### Tin-doped crystals: distance to the site's neighbours and change in volume per atom

Here are the distance to the site's neighbours and change in volume per atom of 10 tin-doped crystals, as obtained from PET-OMAD-S+D3(BJ) calculations with UPET 0.3.1.

| crystal | crystal structure | defect | mean distance to neighbours (Å) | change in volume (%) |
|---|---|---|---|---|
| SiO2 | rutile | Sn-doped, cell of 24 atoms | 1.97 | 6.8 |
| Ga3InCu4O8 | P2/m | Sn-doped, cell of 32 atoms | 2.09 | 2.9 |
| Mg2Ge | antifluorite | Sn-doped, cell of 24 atoms | 2.80 | 2.3 |
| GaBAs2 | R3m | Sn-doped, cell of 28 atoms | 2.51 | 2.1 |
| Al3Ga2InAs3P3 | Cm | Sn-doped, cell of 36 atoms | 2.58 | 2.0 |
| Al4AsP3 | R3m | Sn-doped, cell of 32 atoms | 2.58 | 1.5 |
| Al5GaSb6 | P3m1 | Sn-doped, cell of 36 atoms | 2.78 | 0.9 |
| BiSb5Te6 | P3m1 | Sn-doped, cell of 36 atoms | 3.05 | 0.0 |
| In2SbP | P-4m2 | Sn-doped, cell of 32 atoms | 2.73 | 0.0 |
| Bi4Se3 | R-3m | Sn-doped, cell of 28 atoms | 2.94 | −0.5 |

There is a tendency for the change in volume per atom to be smaller where the distance to the site's neighbours is larger. Compare Sn-doped Mg2Ge with Sn-doped Al4AsP3: at 2.80 Å against 2.58 Å, the distance to the site's neighbours of Sn-doped Mg2Ge is larger, while its change in volume per atom of 2.3 % is larger than the 1.5 % of Sn-doped Al4AsP3. The extremes of the change in volume per atom are Sn-doped SiO2 at 6.8 % and Sn-doped Bi4Se3 at −0.5 %.